## Results for crystals that contain rhodium: densities of states near the Fermi level

For 15 crystals that contain rhodium, the densities of states near the Fermi level were calculated with PBEsol+SOC, using VASP 6.6.1, and are collected in the table below. These calculations use structures that had already been relaxed with PBEsol. Unlike the other columns, the mean atomic mass comes from the formula alone and was not calculated.

```
crystal         structure  DOS within 0.2 eV of the Fermi level (states/eV per atom)  mean atomic mass (u)
MnGaNiRh             Pmmm                                                       0.41                  71.6
MnCoRhGe            F-43m                                                       0.30                  72.4
RhO2               rutile                                                       0.60                  45.0
AlGaCu2Rh2Ru2        P4mm                                                       1.23                  79.0
CaRh2O6             P-31m                                                       0.81                  38.0
MnAlNiRh             Pmmm                                                       0.39                  60.9
Rh3Mo          Cu3Au type                                                       0.93                 101.2
LaRhSi3              I4mm                                                       0.36                  65.2
MnZnNiRh             Pmmm                                                       0.47                  70.5
Co3Rh          Cu3Au type                                                       1.41                  69.9
NbRh3          Cu3Au type                                                       0.56                 100.4
TaRh3          Cu3Au type                                                       0.53                 122.4
VRh3           Cu3Au type                                                       0.59                  89.9
Co2NiRh              Pmm2                                                       1.02                  69.9
CrRh3          Cu3Au type                                                       0.92                  90.2
```

Sorting the crystals by mean atomic mass leaves the density of states near the Fermi level without any clear order, so the two appear unrelated in this set. Along the series VRh3 0.59 states/eV per atom, NbRh3 0.56 states/eV per atom, TaRh3 0.53 states/eV per atom, where one element moves down its group, the density of states near the Fermi level falls at each step.